The table gives density, maximum zone-centre phonon frequency without LO shift and mean nearest-neighbour distance for 13 crystals that contain silicon, calculated with PET-OMat-S in UPET. The mean atomic masses are fixed by the formulas and were not calculated.

```
crystal,structure,density (g/cm³),"max. phonon at Γ, no LO shift (cm⁻¹)",mean nearest-neighbour distance (Å),mean atomic mass (u)
Pt6Si2Ge,P-62m,15.7,372,2.45,144.36
Co5Pd3Si2Ge2,Pmm2,8.9,434,2.38,67.95
SrMn2Si2,P4mm,3.7,379,2.49,50.73
SiPN3,Amm2,3.0,1114,1.67,20.22
PdPt3Si3Ge,Pm,11.3,380,2.45,106.07
Si3P2N2,P2_1/m,2.8,972,1.89,24.89
Pd4Ir4Si7Ge,Pm,10.1,408,2.43,91.49
Si5Sn7,P3m1,4.6,429,2.61,80.95
TiPd6Si3Ge3,P-6m2,7.9,369,2.53,76.04
Pd3PtSi3Ge,Pm,9.0,359,2.46,83.90
TaCoNiSi2,I-4m2,9.2,541,2.35,70.95
ZrSiGe2,Amm2,5.2,328,2.53,66.14
PtWSi,half-Heusler,12.9,204,2.57,135.67
```

SiPN3 has the highest maximum zone-centre phonon frequency without LO shift in the table, 1114 cm⁻¹. The lowest belongs to PtWSi, with 204 cm⁻¹. A higher maximum zone-centre phonon frequency without LO shift tends to go with a smaller mean nearest-neighbour distance, with some exceptions. An exception is Si5Sn7. Its maximum zone-centre phonon frequency without LO shift, 429 cm⁻¹, is higher than that of Pd3PtSi3Ge, 359 cm⁻¹, but its mean nearest-neighbour distance, 2.61 Å, is larger than the 2.46 Å of Pd3PtSi3Ge.